# Young's modulus, elastic constant C12 and maximum zone-centre phonon frequency without LO shift for a set of crystals of space group P4/mmm that contain oxygen

The table covers 11 crystals of space group P4/mmm that contain oxygen. Each row gives Young's modulus, elastic constant C12 and maximum zone-centre phonon frequency without LO shift as calculated with PET-OMAD-S, using UPET.

```
crystal,Young's modulus (GPa),C12 (GPa),"max. phonon at Γ, no LO shift (cm⁻¹)"
SrAuO2,117.63,150,535
CrMoO6,293.68,49,818
Ba2InPO6,185.96,96,1033
Sr2ScTaO6,222.63,74,786
SrAgO2,122.10,113,563
Sr2ScVO6,229.79,88,788
SrCuO2,166.41,126,507
Ba2NbInO6,202.90,89,717
WSeO6,287.89,13,784
WSO6,314.82,24,818
Re3MoO12,327.10,48,944
```

- Of all the crystals here, SrAuO2 comes out with the highest elastic constant C12 (150 GPa), while WSeO6 has the lowest (13 GPa).
- As a rule, though not a strict one, a crystal with a higher elastic constant C12 has a lower Young's modulus.
- Against this tendency, Re3MoO12 has a higher elastic constant C12 than WSeO6 (48 GPa against 13 GPa) and yet a higher Young's modulus (327.10 GPa against 287.89 GPa).
- Of the crystals in the table, 5 contain strontium. Their mean elastic constant C12 is 110 GPa, against 53 GPa for the others.

Keep in mind that calculations like these say nothing about whether each crystal can be made. Some exist only on paper.